**Worked example: the minimum direct gaps of crystals of three elements**

Here we look at 10 crystals of three elements. Their minimum direct gaps, as listed below, are results of calculations with G0W0@PBE, performed in VASP 6.6.1. It should be mentioned that the crystal structures were taken from an earlier relaxation with PBEsol. We should point out that the mean atomic mass is simply obtained from the formula and was not calculated.

\begin{tabular}{lrr}
\hline
crystal & minimum direct gap (eV) & mean atomic mass (u) \\
\hline
MgHgSe2 (P3m1) & 0.82 & 95.7 \\
KLaS2 (R-3m) & 4.40 & 60.5 \\
ZrSnS4 (Pc) & 1.12 & 56.4 \\
YNbO4 (P2/c) & 5.44 & 41.0 \\
InBO3 (R-3c) & 5.29 & 34.7 \\
ScGaO3 (R3c) & 5.64 & 32.5 \\
NbAlO4 (C2/m) & 6.00 & 30.6 \\
Al2GaN3 (I-4m2) & 4.74 & 27.6 \\
MgSiN2 (I-42d) & 5.08 & 20.1 \\
NaHF2 (I4/mcm) & 11.40 & 15.5 \\
\hline
\end{tabular}

- Of the crystals in the table, NaHF2 has the largest minimum direct gap, 11.40 eV, and MgHgSe2 has the smallest, 0.82 eV.
- In most cases, a crystal whose mean atomic mass is higher has a minimum direct gap that is smaller.
- The trend does not hold for YNbO4 and Al2GaN3. Although the mean atomic mass of YNbO4 is higher (41.0 u compared with 27.6 u), its minimum direct gap of 5.44 eV is larger than the 4.74 eV of Al2GaN3.